This table collects calculated defect formation energy, outward shift of the neighbours and maximum shift of a host atom for 13 point defects in crystals that contain lithium, obtained with MACE-MPA-0 in MACE 0.3.16.

| crystal | crystal structure | defect | defect formation energy (eV) | mean outward shift of neighbours (Å) | max. shift of a host atom (Å) |
|---|---|---|---|---|---|
| Li3Ti8O16 | P-4m2 | O vacancy (site 4 of 4), cell of 26 atoms | 5.8 | 0.19 | 0.2 |
| Na2LiRh3O6 | C2/m | Rh-on-Na antisite, cell of 36 atoms | 4.6 | -0.09 | 0.1 |
| Li6MgCl8 | Fm-3m | Cl vacancy (5-fold site), cell of 29 atoms | 3.3 | 0.22 | 0.3 |
| LiCrSeS | R3m | S vacancy, cell of 27 atoms | 2.7 | 0.22 | 0.3 |
| NaLiCu2O4 | P-1 | O vacancy (4-fold site), cell of 23 atoms | 2.1 | 0.01 | 0.2 |
| LiIn2Pt | Heusler | Pt vacancy, cell of 31 atoms | 2.1 | -0.09 | 0.1 |
| Li2ICl | R-3m | I-on-Cl antisite, cell of 28 atoms | 1.2 | 0.17 | 0.2 |
| Li2AuGe | F-43m | Au-on-Li antisite (next to 4 Ge and 4 Li), cell of 32 atoms | 0.9 | 0.00 | 0.1 |
| LiMg | Amm2 | Mg vacancy, −1.5% biaxial strain in the (10-10) plane, cell of 31 atoms | 0.8 | -0.03 | 0.1 |
| LiP5 | Pna2_1 | P vacancy (site 1 of 5), cell of 23 atoms | 0.6 | 0.29 | 0.6 |
| Li2Ga2SiGe | P-4m2 | Ge-on-Ga antisite, cell of 24 atoms | 0.5 | 0.04 | 0.1 |
| Li2MgZnAg4 | R-3m | Li-on-Mg antisite, cell of 32 atoms | 0.0 | -0.03 | 0.1 |
| Li11Mg | P-6m2 | Mg-on-Li antisite (site 1 of 6), cell of 48 atoms | -0.1 | 0.00 | 0.0 |

Crystals with a larger maximum shift of a host atom tend to have a larger outward shift of the neighbours. The tendency does not hold for the Rh-on-Na antisite in Na2LiRh3O6 and the Mg-on-Li antisite in Li11Mg. Although the Rh-on-Na antisite in Na2LiRh3O6 has a larger maximum shift of a host atom, 0.1 Å against 0.0 Å, its outward shift of the neighbours of -0.09 Å is smaller than the 0.00 Å of the Mg-on-Li antisite in Li11Mg.